The unnamed code was used to calculate distance to the site's neighbours and change in volume per atom at the PBEsol level for 10 silver-doped crystals, and the table reports the values obtained.

```
crystal,crystal structure,defect,mean distance to neighbours (Å),change in volume (%)
SnO2,P4_2/mnm,"Ag-doped, cell of 24 atoms",2.07,0.2
MnNiHO3,Cmc2_1,"Ag-doped, cell of 24 atoms",2.16,2.1
NaF,rock salt,"Ag-doped, cell of 32 atoms",2.41,1.6
ZnS,zinc blende,"Ag-doped, cell of 54 atoms",2.44,0.5
ZnGa2S4,P-42m,"Ag-doped, cell of 28 atoms",2.44,1.5
ZnSnAs2,I-42d,"Ag-doped, cell of 32 atoms",2.51,0.6
CdSnAs2,I-42d,"Ag-doped, cell of 32 atoms",2.55,-0.7
Cd3Hg3Te4Se2,Cm,"Ag-doped, cell of 24 atoms",2.70,-1.3
Mg2Si,antifluorite,"Ag-doped, cell of 48 atoms",2.75,-0.5
Bi,R-3m,"Ag-doped, cell of 32 atoms",3.01,-3.3
```

Crystals with a larger change in volume per atom mostly have a smaller distance to the site's neighbours. Ag-doped ZnGa2S4 and Ag-doped SnO2 deviate from this tendency. Ag-doped ZnGa2S4 has the larger change in volume per atom of the two (1.5 % against 0.2 %), yet its distance to the site's neighbours is larger than that of Ag-doped SnO2 (2.44 Å against 2.07 Å). The largest value of distance to the site's neighbours is found for Ag-doped Bi, the smallest for Ag-doped SnO2. The two values are 3.01 Å and 2.07 Å.